Calculated minimum direct gap, electron affinity and surface energy for films with (010) faces that contain selenium

Below are 15 films with (010) faces that contain selenium. For each, minimum direct gap, electron affinity and surface energy were computed with PBEsol in Quantum ESPRESSO.

```
crystal            crystal structure    film  minimum direct gap (eV)  electron affinity (eV)  surface energy (J/m²)
Sb2Te2Se(010)                   C2/m   8.4 Å                    0.519                    4.30                   0.37
BaSeO3(010)                   P2_1/m   8.5 Å                    3.544                    2.46                   0.51
ZnCd3Se4(010)                     Cm  10.5 Å                    1.454                    4.29                   0.30
BaSeS(010)                        Cc   7.2 Å                    1.119                    2.64                   0.60
Zn2SeS(010)                       Cm   3.9 Å                    2.943                    3.20                   0.35
Mg4TeSe3(010)                     Cm  10.8 Å                    2.525                    3.50                   0.41
Cd3Te2Se(010)                   Imm2  20.2 Å                    0.861                    4.44                   0.27
Pb5SeS4(010)                    Immm   8.9 Å                    0.804                    3.63                   0.29
MgCd3Se2S2(010)                   Cm   8.4 Å                    1.815                    4.20                   0.41
Cu2SiSeS2(010)                  Imm2  11.0 Å                    0.430                    4.18                   0.38
Sb2TeSeS(010)                 P2_1/m   4.1 Å                    1.707                    3.65                   0.20
CsInSe3(010)                  P2_1/c  11.8 Å                    1.626                    3.11                   0.12
Rb2CaHfSe4(010)                 C2/m   4.0 Å                    2.490                    2.57                   0.29
Ca2Ge2Te3Se3(010)                 Cm   9.6 Å                    0.840                    3.99                   0.26
Zn2Cd2TeSe3(010)                  Cm   8.4 Å                    1.589                    3.96                   0.24
```

No clear link between electron affinity and surface energy appears here. The surface energy of BaSeS(010) is the highest here, at 0.60 J/m². That of CsInSe3(010) is the lowest, at 0.12 J/m².